Values of elastic constant C13, lattice parameter c and band gap for crystals of space group R3c

Listed are 6 crystals of space group R3c with their elastic constant C13, lattice parameter c and band gap, each calculated with r2SCAN in VASP 6.6.1.

| crystal | C13 (GPa) | c (Å) | band gap (eV) |
|---|---|---|---|
| AlInO3 | 93.6 | 13.312 | 3.10 |
| ScGaO3 | 119.5 | 13.783 | 4.58 |
| AlBiO3 | 42.0 | 13.294 | 3.36 |
| RuSbO3 | 56.3 | 12.915 | 0.00 |
| ScAlO3 | 98.2 | 13.141 | 5.23 |
| AlGaO3 | 128.9 | 13.194 | 4.74 |

The elastic constant C13 of AlGaO3, 128.9 GPa, is the highest in the table, and that of AlBiO3, 42.0 GPa, is the lowest. As a tendency, crystals whose band gap is larger also have a higher elastic constant C13. A counterexample is AlBiO3, whose band gap of 3.36 eV is larger than the 3.10 eV of AlInO3, while its elastic constant C13, 42.0 GPa, is lower than the 93.6 GPa found for AlInO3.